### Crystals of space group F-43m that contain tungsten: linear thermal expansion coefficient at 300 K, heat capacity at 300 K and elastic constant C44

The table lists 7 crystals of space group F-43m that contain tungsten with their linear thermal expansion coefficient at 300 K, heat capacity at 300 K and elastic constant C44. We calculate all values with PET-OMAD-S in UPET.

```
crystal  linear thermal expansion at 300 K (×10⁻⁶/K)  isobaric heat capacity at 300 K (J/(K·mol of atoms))  C44 (GPa)
TaRuW2                                             6                                                  24.2        123
TaRuWMo                                            7                                                  24.0        109
TaNbW2                                             6                                                  24.0         66
TaNbRuW                                            7                                                  23.9         97
TaW2Mo                                             5                                                  23.8         91
TiTaRuW                                            7                                                  23.6         75
WTeS                                               6                                                  23.0         28
```

As a rule, a higher elastic constant C44 comes with a higher heat capacity at 300 K. The rule is a tendency, not a law. TaNbW2 has an elastic constant C44 of 66 GPa and a heat capacity at 300 K of 24.0 J/(K·mol of atoms). TaW2Mo has a higher elastic constant C44, 91 GPa. Its heat capacity at 300 K, 23.8 J/(K·mol of atoms), is nonetheless lower. This pair goes against the trend.